Fermi velocity and elastic constant C13 in a set of crystals of two elements

The table below lists the Fermi velocity and elastic constant C13 of 15 crystals of two elements, all calculated with PBE+D3(BJ) in the unnamed plane-wave code.

| crystal | mean Fermi velocity (×10⁵ m/s) | C13 (GPa) |
|---|---|---|
| PtPb2 (P-3m1) | 9.68 | 48 |
| PtSn2 (P-3m1) | 9.52 | 66 |
| PdBi2 (I4/mmm) | 9.04 | 54 |
| GaSe (P6_3/mmc) | 6.96 | 10 |
| CuI2 (P4/mmm) | 5.75 | -1 |
| TaS2 (CdI2 type) | 5.48 | 11 |
| InS (P6_3/mmc) | 5.39 | 13 |
| ZrTe2 (CdI2 type) | 5.33 | 16 |
| NbSe2 (CdI2 type) | 5.14 | 18 |
| CuBr2 (P4/mmm) | 4.67 | -1 |
| TiSe2 (CdI2 type) | 4.18 | 18 |
| CuCl2 (P4/mmm) | 4.18 | -2 |
| VS2 (CdI2 type) | 3.41 | 18 |
| TiS2 (CdI2 type) | 3.32 | 12 |
| GeSe2 (CdI2 type) | 3.31 | 24 |

The highest elastic constant C13 in the table belongs to PtSn2, at 66 GPa, and the lowest to CuCl2, at -2 GPa. We see no systematic link between the Fermi velocity and the elastic constant C13 among these crystals. Grouping by whether they contain copper, we find a mean elastic constant C13 of -1 GPa for the 3 that do and 26 GPa for those that do not.